### Table: density and density of states near the Fermi level for crystals of three elements

Using r2SCAN+SOC as implemented in the unnamed code, the density and density of states near the Fermi level were calculated for 14 crystals of three elements. The results are shown below. The mean atomic mass comes straight from the formula. It is not an output of the calculations.

| crystal | density (g/cm³) | mean atomic mass (u) | DOS within 0.2 eV of the Fermi level (states/eV per atom) |
|---|---|---|---|
| LuTaN2 (P6_3/mmc) | 13.8 | 96 | 0.01 |
| HfNbN2 (Pmm2) | 11.0 | 75 | 0.54 |
| ScTaN2 (P6_3/mmc) | 9.8 | 63 | 0.02 |
| Ta2Al3Ni (R-3m) | 9.5 | 84 | 0.49 |
| RuMo3N4 (P-6m2) | 9.2 | 56 | 0.53 |
| NbMo3N4 (P-6m2) | 8.9 | 55 | 0.33 |
| Nb3MoN4 (Pmm2) | 8.5 | 54 | 0.24 |
| LiOsO3 (R-3c) | 8.3 | 49 | 0.44 |
| V3WSi2 (Fmm2) | 8.1 | 65 | 0.93 |
| Nb2CN (Pmmn) | 8.0 | 53 | 0.39 |
| HfZn3Ga3 (R-3m) | 7.8 | 83 | 0.25 |
| SiGe4Pb3 (P-43m) | 6.8 | 118 | 0.10 |
| ZrTi2C3 (Immm) | 5.5 | 37 | 0.13 |
| Zr2AlSi2 (Immm) | 5.1 | 53 | 0.42 |

In this table, knowing the mean atomic mass of a crystal tells you little about its density of states near the Fermi level. The two are not clearly linked. In this table, 3 crystals contain tantalum. Their mean density of states near the Fermi level is 0.17 states/eV per atom. The remaining crystals average 0.39 states/eV per atom.